## Band gaps across crystals of four elements

I ran LDA calculations in CP2K 2026.2 for 7 crystals of four elements. The table gives their band gaps. The geometries come from an earlier relaxation with PBE+D3(BJ). That is not the method behind the values here. Unlike the other columns, the mean atomic mass is fixed by the formula.

<table>
<tr><th>crystal</th><th>structure</th><th>band gap (eV)</th><th>mean atomic mass (u)</th></tr>
<tr><td>AgSbH4O4</td><td>P2/m</td><td>0.642</td><td>29.77</td></tr>
<tr><td>Sc2Sb2Te5Se</td><td>Pm</td><td>0.347</td><td>105.04</td></tr>
<tr><td>AlSbTeSe2</td><td>R3m</td><td>0.242</td><td>86.86</td></tr>
<tr><td>InSbTeSe2</td><td>R3m</td><td>0.203</td><td>104.42</td></tr>
<tr><td>ScSb3Te2Se4</td><td>R3m</td><td>0.177</td><td>98.13</td></tr>
<tr><td>VSn2Se3S3</td><td>Cm</td><td>0.000</td><td>69.05</td></tr>
<tr><td>GaSbTeSe2</td><td>R3m</td><td>0.000</td><td>95.41</td></tr>
</table>

In the series AlSbTeSe2 0.242 eV, GaSbTeSe2 0.000 eV, InSbTeSe2 0.203 eV, one element moves down its group. The band gap goes up at some steps and down at others. Band gap and mean atomic mass don't seem to be related here in any clear way.

LDA usually underestimates band gaps compared with measurements. Whether every crystal here can be made is a separate question. These calculations do not answer it, and some of the crystals exist only on paper.